# Calculated minimum optical phonon frequency, lattice thermal conductivity at 300 K and maximum zone-centre phonon frequency without LO shift for crystals of two elements

The table below lists the minimum optical phonon frequency, lattice thermal conductivity at 300 K and maximum zone-centre phonon frequency without LO shift of 10 crystals of two elements, which I calculated with PET-MAD-S 1.6 in UPET.

| crystal | min. optical phonon at Γ (cm⁻¹) | lattice thermal conductivity at 300 K (W/(m K)) | max. phonon at Γ, no LO shift (cm⁻¹) |
|---|---|---|---|
| Mg3Sb2 (P-3m1) | 78 | 1 | 249.9 |
| CdF2 (fluorite) | 228 | 5 | 310.2 |
| RuSi (P2_13) | 138 | 9 | 402.9 |
| SiO2 (rutile) | 234 | 75 | 931.8 |
| Rb2Te (antifluorite) | 73 | 2 | 83.9 |
| FeSi (P2_13) | 207 | 17 | 467.7 |
| Cu2O (Pn-3m) | 65 | 4 | 661.0 |
| ZnO2 (Pa-3) | 129 | 11 | 880.5 |
| Al2O3 (R-3c) | 303 | 32 | 745.0 |
| Si2Sn (I-4m2) | 72 | 43 | 441.6 |

Sorting by maximum zone-centre phonon frequency without LO shift roughly sorts by lattice thermal conductivity at 300 K too, since higher maximum zone-centre phonon frequencies without LO shift tend to come with higher lattice thermal conductivities at 300 K. An exception is ZnO2: its maximum zone-centre phonon frequency without LO shift is higher than that of Si2Sn (880.5 cm⁻¹ against 441.6 cm⁻¹), yet its lattice thermal conductivity at 300 K is lower (11 W/(m K) against 43 W/(m K)). I see the same break in the pattern for Cu2O compared with RuSi. Cu2O has a higher maximum zone-centre phonon frequency without LO shift, 661.0 cm⁻¹ to 402.9 cm⁻¹, while its lattice thermal conductivity at 300 K (4 W/(m K)) is lower than that of RuSi (9 W/(m K)). I split the table: the 4 crystals that contain silicon average 36 W/(m K) in lattice thermal conductivity at 300 K, the remaining ones 9 W/(m K). SiO2 has the highest lattice thermal conductivity at 300 K in the table, 75 W/(m K), and Mg3Sb2 has the lowest lattice thermal conductivity at 300 K, 1 W/(m K).